### Density of states near the Fermi level and mean nearest-neighbour distance of crystals of two elements

The table lists the density of states near the Fermi level and mean nearest-neighbour distance of 12 crystals of two elements. All values were calculated with PBEsol in the unnamed plane-wave code.

| crystal | DOS within 0.2 eV of the Fermi level (states/eV per atom) | mean nearest-neighbour distance (Å) |
|---|---|---|
| AgSn2 (fluorite) | 0.52 | 2.892 |
| Zr2N (rutile) | 0.51 | 2.249 |
| Si3Sn (Cm) | 0.43 | 2.420 |
| FeCo3 (P-6m2) | 1.11 | 2.438 |
| GaTe (rock salt) | 0.38 | 2.901 |
| Ga3Au (Amm2) | 0.36 | 2.675 |
| InAg3 (Cu3Au type) | 0.29 | 2.926 |
| OsSe2 (rutile) | 0.34 | 2.433 |
| Co2W (cubic Laves) | 1.60 | 2.443 |
| Al4Au (Ccce) | 0.33 | 2.587 |
| RuSi (Pnma) | 0.66 | 2.435 |
| BaPd5 (P6/mmm) | 0.94 | 2.760 |

In this table, the density of states near the Fermi level does not follow the mean nearest-neighbour distance in any clear way. The largest value of the density of states near the Fermi level is 1.60 states/eV per atom, for Co2W. The smallest is 0.29 states/eV per atom, for InAg3.